The table below lists the defect formation energy and maximum gap near the Fermi level of 8 point defects in crystals that contain sulfur. I calculated all values with PBE+D3(BJ) in Quantum ESPRESSO 7.5.

| crystal | crystal structure | defect | defect formation energy (eV) | max. gap near the Fermi level (eV) |
|---|---|---|---|---|
| SnSeS | P3m1 | Se vacancy (site 1 of 3), cell of 35 atoms | 1.280 | 0.218 |
| In4TeSe2S | P3m1 | S-on-Te antisite, cell of 32 atoms | −0.815 | 0.292 |
| Sb2S3 | R-3m | S vacancy (6-fold site), cell of 34 atoms | 1.967 | 0.439 |
| In2SeS | Cm | S-on-Se antisite (site 2 of 3), cell of 36 atoms | −0.252 | 0.502 |
| GaInS2 | P-6m2 | S vacancy (next to 3 In), cell of 31 atoms | 2.088 | 0.633 |
| Ga3InS4 | P3m1 | Ga vacancy (site 2 of 3), cell of 31 atoms | 3.359 | 0.676 |
| Sn3SeS5 | P3m1 | Se-on-S antisite (site 1 of 5), cell of 36 atoms | 0.294 | 0.732 |
| Ga4SeS3 | P3m1 | Se-on-S antisite (site 1 of 3), cell of 32 atoms | 0.349 | 1.318 |

I find no clear connection between defect formation energy and maximum gap near the Fermi level among these crystals. Of all entries, the Se-on-S antisite in Ga4SeS3 has the largest maximum gap near the Fermi level, at 1.318 eV, and the Se vacancy in SnSeS the smallest, at 0.218 eV. For the defect energies, the defects are neutral and any atom added or removed is exchanged with its pure element.